## Calculated Poisson's ratio and static permittivity for crystals that contain caesium

For 13 crystals that contain caesium, the Poisson's ratio and static permittivity were calculated with PBEsol using VASP. The results are collected in the following table.

```
crystal                    Poisson's ratio  static relative permittivity
Cs2LiGaH6 (P-3m1)                   0.2131                             9
Cs2IBr (P4/mmm)                     0.2469                             8
CsRbPdCl6 (F-43m)                   0.2621                             6
Cs2HF (R-3m)                        0.2665                            10
Cs2CdS2O6 (R-3m)                    0.2733                             8
Cs2TaNbO6 (Pmm2)                    0.3026                            21
Cs3BrCl2 (Immm)                     0.3030                             6
CsF (rock salt)                     0.3159                             9
CsRbNa2Be2F8 (P3)                   0.3426                             7
Cs2LiAgCl4 (P4mm)                   0.3494                             8
CsHgF3 (cubic perovskite)           0.3631                            15
CsLiO (Cmcm)                        0.4001                            10
CsCl (zinc blende)                  0.4495                             4
```

The Poisson's ratio ranges from 0.2131 for Cs2LiGaH6 to 0.4495 for CsCl. The Poisson's ratio and the static permittivity do not appear to be related in any systematic way for these crystals. The crystals Cs2TaNbO6 and Cs3BrCl2 have nearly the same Poisson's ratio (0.3026 and 0.3030) but clearly different values of static permittivity (21 and 6).